### Calculated density, mean nearest-neighbour distance, elastic constant C11 and Poisson's ratio of crystals that contain antimony

The table below lists the density, mean nearest-neighbour distance, elastic constant C11 and Poisson's ratio of 6 crystals that contain antimony, all calculated with CHGNet 0.3.0 in the chgnet package.

```
crystal,structure,density (g/cm³),mean nearest-neighbour distance (Å),C11 (GPa),Poisson's ratio
KSbO3,R-3,4.3,2.1423,129,0.33
PbSbNO2,P4/mmm,9.0,2.2199,259,0.34
Ni3Sb,Cu3Au type,9.6,2.6338,237,0.41
AlSb,wurtzite,4.1,2.6903,66,0.42
LaSb,rock salt,6.2,3.2647,52,0.43
MnCuSb,half-Heusler,7.1,2.6279,109,0.44
```

Where the mean nearest-neighbour distance is larger, the Poisson's ratio is usually higher as well. The comparison of AlSb with MnCuSb goes against the trend. With 2.6903 Å to 2.6279 Å, AlSb has the larger mean nearest-neighbour distance, but with 0.42 to 0.44, its Poisson's ratio is the lower of the two. Of all the crystals here, MnCuSb has the highest Poisson's ratio, at 0.44, and KSbO3 the lowest Poisson's ratio, at 0.33.